### Films with (11-20) faces that contain nitrogen and their calculated electron affinity, band gap and ionisation energy

The following table reports calculated electron affinity, band gap and ionisation energy for 9 films with (11-20) faces that contain nitrogen. The calculations were made with r2SCAN, and the unnamed code was used throughout. Before these calculations, the structures were relaxed with a different method, PBEsol.

| crystal | crystal structure | film | electron affinity (eV) | band gap (eV) | ionisation energy (eV) |
|---|---|---|---|---|---|
| GaIn3N4(11-20) | R3m | 6.9 Å | 4.565 | 0.926 | 5.49 |
| AlGa4P2N3(11-20) | R3m | 5.1 Å | 4.162 | 1.195 | 5.36 |
| In4As2PN(11-20) | R3m | 10.2 Å | 4.586 | 0.595 | 5.18 |
| Ga2AsN(11-20) | R3m | 5.4 Å | 4.505 | 0.629 | 5.13 |
| In5As3N2(11-20) | R3m | 5.9 Å | 4.518 | 0.537 | 5.05 |
| In2AsN(11-20) | R3m | 7.7 Å | 4.535 | 0.461 | 5.00 |
| ScAl2InN4(11-20) | P3m1 | 8.3 Å | 3.139 | 1.773 | 4.91 |
| Sc3InN4(11-20) | R-3m | 6.4 Å | 2.860 | 1.233 | 4.09 |
| YScInN3(11-20) | P3m1 | 8.3 Å | 2.543 | 1.080 | 3.62 |

The values of electron affinity lie between 2.543 eV, found for YScInN3(11-20), and 4.586 eV, found for In4As2PN(11-20). Taken as a whole, the table shows a higher ionisation energy for crystals whose electron affinity is larger.

Compare In2AsN(11-20) and AlGa4P2N3(11-20): the electron affinity is larger for In2AsN(11-20) (4.535 eV against 4.162 eV), whereas the ionisation energy of In2AsN(11-20) is lower (5.00 eV against 5.36 eV). This does not follow the tendency. Of the crystals listed, 3 contain scandium. Their mean electron affinity is 2.847 eV, compared with 4.479 eV for the others.